## Calculated volume per atom and formation energy for crystals that contain oxygen

The following table gives calculated volume per atom and formation energy for 14 crystals that contain oxygen. The calculations used SevenNet-l3i5 and were carried out with SevenNet 0.13.0. The mean atomic mass is determined by the formula and is therefore independent of the method used.

| crystal | volume per atom (Å³) | mean atomic mass (u) | formation energy (eV/atom) |
|---|---|---|---|
| CsLuTi2O6 (Amm2) | 13.41 | 49.96 | −2.857 |
| Sc2SiSnO7 (Cm) | 13.31 | 31.70 | −2.758 |
| Li6NbAsO8 (P2) | 9.30 | 21.09 | −2.072 |
| LaSc2BO6 (R32) | 12.14 | 33.56 | −2.989 |
| Sc4AlGa3O12 (R3) | 10.84 | 30.40 | −2.771 |
| BaRu2PbO6 (P4/nbm) | 13.06 | 64.27 | −1.311 |
| HfSiO4 (P4/nbm) | 9.82 | 45.10 | −3.049 |
| Li2AlGaO4 (C222_1) | 11.23 | 21.82 | −2.377 |
| Rb3KTa4O12 (Cm) | 17.05 | 60.56 | −2.634 |
| ScTaO4 (P2/c) | 11.99 | 48.32 | −3.191 |
| GeO2 (I4_1/amd) | 10.86 | 34.88 | −1.543 |
| Sr2HfSnO6 (P4/mbm) | 13.85 | 56.84 | −2.810 |
| Sr2LaNbO6 (P4/mmm) | 16.42 | 50.30 | −2.677 |
| Mg2SnO3 (Immm) | 11.98 | 35.89 | −1.910 |

Within the table, the volume per atom is largest for Rb3KTa4O12, at 17.05 Å³, and smallest for Li6NbAsO8, at 9.30 Å³. Across the table, the mean atomic mass mostly rises with the volume per atom, though not in every case.

Sc2SiSnO7 and HfSiO4 run against the tendency: with a volume per atom of 13.31 Å³ against 9.82 Å³, Sc2SiSnO7 has the larger volume per atom, whereas its mean atomic mass, 31.70 u against 45.10 u, is lower. Another exception is found for Sr2LaNbO6 and BaRu2PbO6. Of the two, Sr2LaNbO6 has the larger volume per atom, at 16.42 Å³ against 13.06 Å³, while its mean atomic mass (50.30 u) is lower than that of BaRu2PbO6 (64.27 u). Sc2SiSnO7 and BaRu2PbO6 differ little in the volume per atom, at 13.31 Å³ and 13.06 Å³, but their mean atomic mass, 31.70 u and 64.27 u, is distinctly different.